For 11 crystals of space group P3m1 that contain selenium, the formation energy and volume per atom were calculated with r2SCAN+D3(BJ), using the unnamed code. The results are gathered in the table below.

| crystal | formation energy (eV/atom) | volume per atom (Å³) |
|---|---|---|
| TiMoTe2Se2 | −0.7093 | 23.84 |
| In5SbTe7Se2 | −0.3824 | 30.19 |
| Mo2TeSe2S | −0.6801 | 20.90 |
| Cd3Te2Se | −0.5785 | 32.46 |
| Nb2Te3Se | −0.6228 | 26.00 |
| Cd4Te2SeS | −0.6242 | 30.48 |
| Hg3Te2Se | −0.1821 | 32.88 |
| Zn3Te2Se | −0.6052 | 26.12 |
| Sc5SbTe7Se2 | −1.2903 | 28.86 |
| Zn2SeS | −0.9138 | 20.80 |
| Ga4TeSe2S | −0.6124 | 25.15 |

There is a tendency in the table for the volume per atom to be larger where the formation energy is higher. An exception is Mo2TeSe2S. Its formation energy (−0.6801 eV/atom) is higher than that of Sc5SbTe7Se2 (−1.2903 eV/atom), while its volume per atom (20.90 Å³) is smaller than that of Sc5SbTe7Se2 (28.86 Å³). A further exception is Zn3Te2Se compared with Cd4Te2SeS: its formation energy is higher (−0.6052 eV/atom against −0.6242 eV/atom), yet its volume per atom is smaller (26.12 Å³ against 30.48 Å³).